A look at the lattice thermal conductivity at 300 K and transverse speed of sound of crystals of three elements

Here are 6 crystals of three elements, each with its lattice thermal conductivity at 300 K and transverse speed of sound. None of these numbers is measured. They come from PET-MAD-S 1.6 calculations that I ran in UPET 0.3.1.

| crystal | lattice thermal conductivity at 300 K (W/(m K)) | transverse speed of sound (km/s) |
|---|---|---|
| MgZn4Te5 (I-4m2) | 18 | 2.0 |
| ZnTlF3 (cubic perovskite) | 2 | 2.0 |
| GaIn6As7 (R3m) | 15 | 2.2 |
| MgZnSe2 (P-4m2) | 17 | 2.3 |
| Mg2AsN3 (Cmc2_1) | 39 | 4.5 |
| MgGeN2 (R-3m) | 21 | 5.3 |

- The lattice thermal conductivity at 300 K and the transverse speed of sound largely move in step: the higher the one, the higher the other, as a rule.
- MgZn4Te5 and GaIn6As7 break the pattern. With 18 W/(m K), MgZn4Te5 has the higher lattice thermal conductivity at 300 K (against 15 W/(m K) for GaIn6As7), while its transverse speed of sound of 2.0 km/s is lower than the 2.2 km/s of GaIn6As7.
- If I separate the 3 crystals that contain zinc from the others, their mean transverse speed of sound comes to 2.1 km/s, compared with 4.0 km/s.